The table lists density of states near the Fermi level and work function for 6 films that contain platinum. All values were calculated with WC in Quantum ESPRESSO. Each crystal structure was first relaxed with PBE, then used in these calculations.

```
crystal             crystal structure                     film  DOS within 0.2 eV of the Fermi level (states/eV per atom)  work function (eV)
NiPtRu2(110)                     P4mm                    5.7 Å                                                       1.26               5.130
Ni2Pd2PtSi2Ge(010)                  –  12 Å, Pt at the surface                                                       0.50               5.039
PtTe2(10-10)                CdI2 type                   14.0 Å                                                       0.39               4.913
AlPt(001)                       P2_13                    9.8 Å                                                       0.30               4.587
TiPtSi2(100)                   Pmn2_1                    7.1 Å                                                       0.62               3.848
LaPtGe(110)                    I4_1md                    7.6 Å                                                       0.75               3.594
```

Compare density of states near the Fermi level with work function. No clear pattern emerges in this table.